# Maximum atomic spin moment and maximum gap near the Fermi level of point defects in crystals that contain nitrogen

The maximum atomic spin moment and maximum gap near the Fermi level shown here for 6 point defects in crystals that contain nitrogen were not measured but calculated, with BLYP as implemented in VASP 6.6.1. The calculations used structures that had previously been relaxed with r2SCAN.

| crystal | crystal structure | defect | max. spin moment of an atom (μB) | max. gap near the Fermi level (eV) |
|---|---|---|---|---|
| SiC2N4 | Pn-3m | Ga-doped, cell of 56 atoms | 0.049 | 4.22 |
| Mg2SiSnN4 | Pc | N vacancy (site 1 of 4), cell of 31 atoms | 0.130 | 1.22 |
| GaAlN2 | R3m | N vacancy (next to 3 Al and 1 Ga), cell of 27 atoms | 0.181 | 2.56 |
| ZnH8Br2N4 | C2/m | Si-doped, cell of 30 atoms | 0.211 | 2.32 |
| Mg2PN3 | Cmc2_1 | In-doped, cell of 48 atoms | 0.255 | 2.31 |
| CuCSN | R3m | 6.25% Cd | 0.270 | 1.20 |

Among these crystals, CuCSN with 6.25% Cd had the smallest maximum gap near the Fermi level (1.20 eV) and Ga-doped SiC2N4 the largest (4.22 eV). Crystals with a larger maximum atomic spin moment generally had a smaller maximum gap near the Fermi level. An exception to this tendency was Si-doped ZnH8Br2N4: its maximum atomic spin moment was larger than that of the N vacancy in Mg2SiSnN4 (0.211 μB against 0.130 μB), yet its maximum gap near the Fermi level was larger (2.32 eV against 1.22 eV).